# Crystals that contain carbon compared by density of states near the Fermi level, mean nearest-neighbour distance and density

Below are calculated values of density of states near the Fermi level, mean nearest-neighbour distance and density for 15 crystals that contain carbon. The calculations used PBE in GPAW 26.7.0. The calculations say nothing about whether these crystals can be made. Some have only been computed.

```
crystal           DOS within 0.2 eV of the Fermi level (states/eV per atom)  mean nearest-neighbour distance (Å)  density (g/cm³)
VSbC2 (P6_3mc)                                                         0.60                               2.0449            5.799
MgTaOs2C4 (P4mm)                                                       0.30                               1.7643           11.011
Sc2C (P-3m1)                                                           0.90                               2.2766            3.128
TaNbWC3 (Imm2)                                                         0.40                               2.2097           12.485
ZnNi3C (Pm-3m)                                                         0.84                               2.0415            7.851
Hf2CN (Pmmn)                                                           0.19                               2.2815           13.007
ReBC (P6_3mc)                                                          0.25                               1.8804           13.265
HfVSiC (P4/mmm)                                                        0.70                               2.3268            7.750
SiSn2C (Pmm2)                                                          0.46                               2.1903            5.371
TiTaNb2C4 (P2/m)                                                       0.35                               2.2134            8.743
MgNbC2 (P4/mmm)                                                        0.49                               2.2294            5.164
Ge4SnC3 (P3m1)                                                         0.22                               1.9974            5.704
TiTaCN (P4/mmm)                                                        0.35                               2.1835           10.107
TaSiC (P3_212)                                                         0.33                               2.3451           10.076
Ba3C (P6_3/mcm)                                                        0.92                               2.8064            3.684
```

The density ranges from 3.128 g/cm³ for Sc2C to 13.265 g/cm³ for ReBC. Crystals with a higher density mostly have a lower density of states near the Fermi level. The tendency has exceptions.

TaNbWC3 has a higher density than Ge4SnC3, at 12.485 g/cm³ against 5.704 g/cm³. Yet its density of states near the Fermi level is higher, at 0.40 states/eV per atom against 0.22 states/eV per atom. Split the table into the 5 crystals that contain tantalum and the rest. The mean density is 10.484 g/cm³ for the first group and 7.072 g/cm³ for the second. VSbC2 and Ge4SnC3 match closely in density (5.799 g/cm³, 5.704 g/cm³). Their density of states near the Fermi level values of 0.60 states/eV per atom and 0.22 states/eV per atom do not.